## Computed volume per atom and formation energy for crystals that contain gold

For 12 crystals that contain gold, the volume per atom and formation energy given below were calculated at the PBE+D3(BJ) level using the unnamed plane-wave code. The mean atomic mass column follows from the formulas and is not an outcome of the calculations.

| crystal | structure | volume per atom (Å³) | mean atomic mass (u) | formation energy (eV/atom) |
|---|---|---|---|---|
| AuBiS2 | P3m1 | 26.3 | 118 | −0.02 |
| TlAuS2 | P3m1 | 25.3 | 116 | −0.04 |
| Au2IBr | Amm2 | 28.0 | 150 | −0.12 |
| Au2BrCl | I4_1md | 26.3 | 127 | −0.18 |
| GaAuS2 | P3m1 | 21.3 | 83 | −0.29 |
| Au2IF | Amm2 | 21.3 | 135 | −0.33 |
| InAuBr4 | R-3m | 27.9 | 105 | −0.49 |
| InAuCl4 | R-3m | 24.4 | 76 | −0.52 |
| Li3AgAuBr5 | Imm2 | 21.4 | 73 | −1.10 |
| K2AuF5 | Cmcm | 22.8 | 46 | −1.94 |
| Li2AuF5 | Cmcm | 14.7 | 38 | −1.95 |
| Li3AgAuF5 | Imm2 | 10.6 | 42 | −2.01 |

Formation energy and mean atomic mass broadly go together in this set, with a higher formation energy usually matched by a higher mean atomic mass. The tendency does not hold for TlAuS2 and Au2IF. Although TlAuS2 has a higher formation energy (−0.04 eV/atom, against −0.33 eV/atom for Au2IF), its mean atomic mass of 116 u is lower than the 135 u of Au2IF. The 3 crystals that contain lithium have a mean formation energy of −1.69 eV/atom, compared with −0.44 eV/atom for the rest.